For 8 crystals of space group P4/mmm, the Young's modulus and elastic constant C11 listed here come from calculations with PBE, carried out in VASP. One column stands apart: the mean atomic mass is read off the formula, not obtained from the calculations.

| crystal | Young's modulus (GPa) | mean atomic mass (u) | C11 (GPa) |
|---|---|---|---|
| TaCo2Ir | 381 | 123 | 421.6 |
| Ba2ScTaO6 | 229 | 60 | 299.2 |
| TiGe2SnO6 | 193 | 41 | 265.7 |
| TiAl2Ag | 150 | 52 | 174.8 |
| ZrRuSi2 | 82 | 62 | 188.5 |
| CdHgS2 | 65 | 94 | 104.8 |
| CsSnBr2Cl | 24 | 89 | 44.0 |
| Tl2IBr | 15 | 154 | 34.4 |

In most cases, the crystals with the higher elastic constant C11 are also the ones with the higher Young's modulus. The trend does not always hold. ZrRuSi2 has a higher elastic constant C11 than TiAl2Ag (188.5 GPa against 174.8 GPa), yet its Young's modulus is lower: 82 GPa compared with 150 GPa. The elastic constant C11 spans a range from 34.4 GPa for Tl2IBr up to 421.6 GPa for TaCo2Ir.